The data set covers 11 crystals of space group P4/nmm. Their density, shear modulus and longitudinal speed of sound are computed values, from PET-OMat-S calculations run in UPET.

\begin{tabular}{lrrr}
\hline
crystal & density (g/cm³) & shear modulus (GPa) & longitudinal speed of sound (km/s) \\
\hline
RbLiSe & 3.483 & 13 & 3.343 \\
NaZnGe & 4.216 & 20 & 3.777 \\
NaMnAs & 4.544 & 27 & 4.085 \\
ZrTiCu & 6.414 & 34 & 4.832 \\
NaScInHg & 6.837 & 21 & 3.280 \\
ThAs2 & 8.709 & 37 & 4.000 \\
ZrInCuBi & 9.333 & 28 & 3.644 \\
TaSN & 9.716 & 84 & 5.674 \\
ZrHfN2 & 10.391 & 132 & 6.367 \\
NiPd & 10.456 & 64 & 5.032 \\
ThAl2Au2 & 11.079 & 49 & 4.012 \\
\hline
\end{tabular}

- Across the set, longitudinal speed of sound ranges from 3.280 km/s for NaScInHg to 6.367 km/s for ZrHfN2.
- As a rule, though not without exception, a higher shear modulus is accompanied by a higher longitudinal speed of sound in this set.
- One counter-example is ThAs2, whose shear modulus of 37 GPa is higher than the 27 GPa of NaMnAs. Even so, its longitudinal speed of sound is lower, at 4.000 km/s compared with 4.085 km/s.
- Likewise, ThAl2Au2 has a higher shear modulus than ZrTiCu (49 GPa versus 34 GPa), whilst its longitudinal speed of sound is lower (4.012 km/s versus 4.832 km/s).